Crystals of space group R32: calculated band gaps

The values in the table were obtained from PBE+D3(BJ) calculations in GPAW 26.7.0 and cover the band gaps of 10 crystals of space group R32. The calculations started from crystal structures that had been relaxed with PBE. The mean atomic mass was taken from the chemical formula and was not calculated.

| crystal | mean atomic mass (u) | band gap (eV) |
|---|---|---|
| Au5Bi | 199.0 | 0.0 |
| Au5Sb | 184.4 | 0.0 |
| Au5Sn | 183.9 | 0.0 |
| K3ZnHg2Sb3 | 105.5 | 0.0 |
| SnPbO3 | 74.8 | 1.4 |
| PbGeO3 | 65.6 | 1.0 |
| LaAl2BiO6 | 49.8 | 2.7 |
| ZnSiO3 | 28.3 | 3.0 |
| Al3GaO6 | 24.7 | 4.5 |
| MgSiO3 | 20.1 | 4.9 |

On the whole, the mean atomic mass was lower where the band gap was larger, although the tendency was not strict. SnPbO3 did not follow this tendency. Its band gap was larger than that of PbGeO3 (1.4 eV against 1.0 eV), yet its mean atomic mass was higher, at 74.8 u against 65.6 u. A mean band gap of 2.9 eV was found for the 6 crystals that contain oxygen, and one of 0.0 eV for all others.